We calculate the band gap and effective hole mass of 14 crystals of two elements with LDA in CP2K, and the following table reports the results. Before these calculations, we relax the crystal structures with PBE. Unlike the other columns, the mean atomic mass requires no calculation, since the formula determines it.

```
crystal        band gap (eV)  mean atomic mass (u)  hole mass (mₑ)
Al2O3 (Ia-3)           5.127                  20.4            2.91
ZrO2 (Pbcn)            4.095                  41.1            2.41
La2O3 (Ia-3)           3.380                  65.2            1.74
TiO2 (Pbca)            2.205                  26.6            1.46
TiO2 (Pbcn)            2.454                  26.6            1.46
MgO (P6_3mc)           3.099                  20.2            0.94
ZnS (R3m)              1.755                  48.7            0.35
ZnS (P6_3mc)           1.732                  48.7            0.35
Ga2Se3 (Cc)            0.758                  75.3            0.27
CdS (P6_3mc)           0.725                  72.2            0.23
Si11Ge (Pmm2)          0.559                  31.8            0.21
Si4Ge (C2/m)           0.584                  37.0            0.19
Si2Ge (Cm)             0.415                  42.9            0.18
Si7Ge3 (Cm)            0.510                  41.4            0.17
```

For the effective hole mass, Al2O3 marks the upper end of the table at 2.91 mₑ, and Si7Ge3 marks the lower end at 0.17 mₑ. The table shows a general tendency for the band gap to rise as the effective hole mass rises. Compare TiO2 (Pbca) with MgO. The effective hole mass of TiO2 (Pbca) is larger (1.46 mₑ against 0.94 mₑ), while its band gap is smaller (2.205 eV against 3.099 eV).